Below are lattice parameter b, density of states near the Fermi level and volume per atom of 6 crystals of space group Fdd2 that contain palladium. All values were calculated with PBEsol in VASP.

| crystal | b (Å) | DOS within 0.2 eV of the Fermi level (states/eV per atom) | volume per atom (Å³) |
|---|---|---|---|
| Ba2AlPd2 | 15.7794 | 0.68 | 25.964 |
| Sr2AlPd2 | 15.6261 | 0.54 | 23.934 |
| La2AlPd2 | 15.7350 | 0.83 | 22.491 |
| Eu2AlPd2 | 15.4126 | 1.90 | 21.906 |
| Ca2AlPd2 | 15.1907 | 0.49 | 21.414 |
| Ca2Pd2Ge | 15.3864 | 0.32 | 20.971 |

Of all entries, Ba2AlPd2 has the largest lattice parameter b, 15.7794 Å, and Ca2AlPd2 the smallest lattice parameter b, 15.1907 Å. Lattice parameter b tends to be larger where volume per atom is larger. Sr2AlPd2 and La2AlPd2 go against this: Sr2AlPd2 has the larger volume per atom (23.934 Å³ against 22.491 Å³) but the smaller lattice parameter b (15.6261 Å against 15.7350 Å). In the series Ca2AlPd2 15.1907 Å, Sr2AlPd2 15.6261 Å, Ba2AlPd2 15.7794 Å, one element moves down its group and lattice parameter b increases at every step.